Below are substitution energy, gap between filled and empty levels and change in volume per atom of 7 selenium-doped crystals. None of the values is measured. They were computed in the unnamed plane-wave code with PBEsol.

| crystal | crystal structure | defect | substitution energy (eV) | gap between filled and empty levels (eV) | change in volume (%) |
|---|---|---|---|---|---|
| NiF2 | rutile | Se-doped, −0.8% biaxial strain in the (001) plane, cell of 24 atoms | 4.3 | 0.05 | 2.61 |
| MgV2O6 | C2/m | Se-doped, cell of 54 atoms | 4.0 | 1.54 | 1.96 |
| LiCl | Immm | Se-doped, +1.5% biaxial strain in the (110) plane, cell of 54 atoms | 3.5 | 0.15 | -0.11 |
| YBi2BrO4 | P4/mmm | Se-doped, cell of 32 atoms | 2.3 | 0.00 | -1.33 |
| CdCu2SiS4 | Pmn2_1 | Se-doped, cell of 32 atoms | 0.4 | 1.01 | 1.08 |
| TiS2 | Fd-3m | Se-doped, cell of 48 atoms | 0.4 | 0.00 | 0.43 |
| CdTe | P3_121 | Se-doped, cell of 24 atoms | -0.3 | 0.05 | -1.55 |

Sorting by change in volume per atom roughly sorts by substitution energy too. The crystals with a larger change in volume per atom mostly show a higher substitution energy. Se-doped CdCu2SiS4 goes against this trend. Its change in volume per atom is larger than that of Se-doped LiCl, 1.08 % against -0.11 %. Yet its substitution energy is lower, 0.4 eV against 3.5 eV. Se-doped NiF2 has the largest change in volume per atom in the table: 2.61 %. Se-doped CdTe has the smallest: -1.55 %.

The defects carry no charge. The energies assume atoms are exchanged with the pure elements.